Crystals of three elements: densities of states near the Fermi level

For 9 crystals of three elements, densities of states near the Fermi level were calculated with PBE, using Quantum ESPRESSO 7.5. Before these calculations, each structure was relaxed with rev-vdW-DF2. Mean atomic mass is fixed by the formula, so it is not a result of these calculations.

```
crystal          mean atomic mass (u)  DOS within 0.2 eV of the Fermi level (states/eV per atom)
B3Sb2N5 (Fmm2)                     35                                                      0.281
CdSiO2 (P-6m2)                     43                                                      0.055
CdSiS2 (P-6m2)                     51                                                      0.198
WGeO4 (P4/mmm)                     53                                                      0.536
WSn2S6 (P-3m1)                     68                                                      0.180
CdSiSe2 (P-6m2)                    75                                                      0.253
TiReSe4 (P-6m2)                    92                                                      0.712
MnPTe3 (R-3)                       94                                                      0.799
NbWTe4 (P-6m2)                    131                                                      0.571
```

A higher mean atomic mass is mostly found in crystals whose density of states near the Fermi level is higher. The trend fails for B3Sb2N5 against WSn2S6. Density of states near the Fermi level: 0.281 states/eV per atom and 0.180 states/eV per atom. Mean atomic mass: 35 u and 68 u. So B3Sb2N5 has the higher density of states near the Fermi level, yet its mean atomic mass is lower. In the series CdSiO2 0.055 states/eV per atom, CdSiS2 0.198 states/eV per atom, CdSiSe2 0.253 states/eV per atom, one element moves down its group and the density of states near the Fermi level rises at each step. Of all crystals here, MnPTe3 has the highest density of states near the Fermi level and CdSiO2 the lowest.